Crystals of two elements: calculated density and volume per atom

I ran BLYP+D3(BJ) calculations in the unnamed code for 6 crystals of two elements, and the table below gives the density and volume per atom that came out of them. I included the mean atomic mass, though it comes from the formula alone and not from the calculations.

\begin{tabular}{lrrrr}
\hline
crystal & structure & mean atomic mass (u) & density (g/cm³) & volume per atom (Å³) \\
\hline
NaCl & rock salt & 29.2 & 2.329 & 20.8 \\
SiC & P6\_3mc & 20.0 & 3.251 & 10.2 \\
MnO & rock salt & 35.5 & 5.330 & 11.1 \\
CuI & zinc blende & 95.2 & 5.920 & 26.7 \\
YSe & rock salt & 83.9 & 6.010 & 23.2 \\
Mn3Si & Fm-3m & 48.2 & 7.344 & 10.9 \\
\hline
\end{tabular}

No crystal in the table has a volume per atom above that of CuI, which is 26.7 Å³, or below that of SiC, which is 10.2 Å³. The volume per atom and the mean atomic mass broadly go together here, so that a larger volume per atom usually comes with a higher mean atomic mass. An example that does not follow the pattern is NaCl, whose volume per atom of 20.8 Å³ exceeds the 10.9 Å³ of Mn3Si, while the mean atomic mass of NaCl (29.2 u) is lower than that of Mn3Si (48.2 u).